Calculations with PBEsol, run in GPAW, supplied the volume per atom and formation energy of the 16 crystals of space group R-3m that contain bismuth collected in the table below.

```
crystal,volume per atom (Å³),formation energy (eV/atom)
TiRuBi2O6,12.409,-1.5180
V3BiSb,17.718,-0.0262
Li4GaIn2Bi,19.010,-0.3051
CsBiF4,19.523,-2.5502
CaZrPd4Bi2,19.679,-0.6122
NaCu4Bi2,19.788,0.0140
Pd3Bi2S2,20.207,-0.3425
Al2BiP,20.487,-0.1069
LiBiSe2,23.464,-0.7264
Cd6BiAs3,25.816,0.1404
MgZrBi2,26.755,-0.2075
RbBiS2,28.030,-0.8189
RbBiSe2,31.308,-0.7751
InBiTe2,31.910,-0.2287
RbBiTe2,37.661,-0.5903
CsBiTe2,39.608,-0.6052
```

The largest volume per atom in the table belongs to CsBiTe2, at 39.608 Å³, while TiRuBi2O6 sits at the other end with 12.409 Å³. The formation energy and the volume per atom show no clear connection in this table.

It is worth keeping in mind that such calculations do not reveal whether every one of these crystals can be synthesised. Some are known only as theoretical structures.